**Table of outward shift of the neighbours and gap between filled and empty levels for point defects in crystals that contain niobium**

Table lists 8 point defects in crystals that contain niobium with outward shift of the neighbours and gap between filled and empty levels, calculated with r2SCAN in the unnamed plane-wave code.

```
crystal	crystal structure	defect	mean outward shift of neighbours (Å)	gap between filled and empty levels (eV)
Y2TaNbO8	C2	Ta-on-Nb antisite, cell of 48 atoms	0.00	4.2
K3NbO8	I-42m	O vacancy (5-fold site), cell of 23 atoms	-0.61	3.2
NbPO5	P4/nmm	O vacancy (next to 1 P), cell of 27 atoms	-0.27	2.8
LaYNb2O8	C2	O vacancy (site 1 of 4), cell of 23 atoms	0.01	1.2
Nb2O5	–	O vacancy (site 1 of 5), sheet, cell of 27 atoms	-0.02	0.6
Ta3NbN4O4	Cm	O vacancy (site 4 of 4), cell of 35 atoms	0.01	0.4
NaLiNb2O6	R3	O vacancy (4-fold site), cell of 39 atoms	0.03	0.3
NbP	I4_1md	Nb-on-P antisite, +1% biaxial strain in the (001) plane, cell of 36 atoms	0.12	0.0
```

Of all entries, the Nb-on-P antisite in NbP has the largest outward shift of the neighbours and the O vacancy in K3NbO8 the smallest (0.12 Å and -0.61 Å). Crystals with a larger outward shift of the neighbours mostly have a smaller gap between filled and empty levels. The Ta-on-Nb antisite in Y2TaNbO8 vs the O vacancy in NbPO5: the outward shift of the neighbours of the Ta-on-Nb antisite in Y2TaNbO8 is larger (0.00 Å vs -0.27 Å), its gap between filled and empty levels larger (4.2 eV vs 2.8 eV). Contrary to the trend.